Maximum gap near the Fermi level and maximum atomic spin moment computed for antimony-doped crystals

We calculate the maximum gap near the Fermi level and maximum atomic spin moment of 10 antimony-doped crystals with HSE06@PBE in GPAW, and the following table reports the results. All structures enter these calculations after a prior relaxation with PBEsol.

| crystal | crystal structure | defect | max. gap near the Fermi level (eV) | max. spin moment of an atom (μB) |
|---|---|---|---|---|
| K2HgO2 | I4/mmm | Sb-doped, cell of 25 atoms | 1.790 | 0.17 |
| K2PdCl4 | P4/mmm | Sb-doped, cell of 28 atoms | 1.585 | 0.30 |
| Li4GeO4 | Cmcm | Sb-doped, cell of 36 atoms | 2.790 | 0.16 |
| BeF2 | P6_222 | Sb-doped, cell of 27 atoms | 3.041 | 0.35 |
| Ga2CdS4 | I-4 | Sb-doped, cell of 35 atoms | 1.244 | 0.23 |
| Si2SnO6 | C2 | Sb-doped, cell of 36 atoms | 2.322 | 0.20 |
| CaLi2GeSO3 | Cm | Sb-doped, cell of 32 atoms | 1.963 | 0.17 |
| Zr2SiGeO8 | P-4m2 | Sb-doped, cell of 24 atoms | 2.960 | 0.18 |
| Al2TeSe | – | Sb-doped, sheet, cell of 36 atoms | 1.376 | 0.20 |
| SiO2 | P2_1 | Sb-doped, cell of 36 atoms | 3.244 | 0.20 |

Knowing the maximum atomic spin moment of a crystal in this table tells little about its maximum gap near the Fermi level. Sb-doped SiO2 shows the largest maximum gap near the Fermi level in the table (3.244 eV), while Sb-doped Ga2CdS4 shows the smallest (1.244 eV).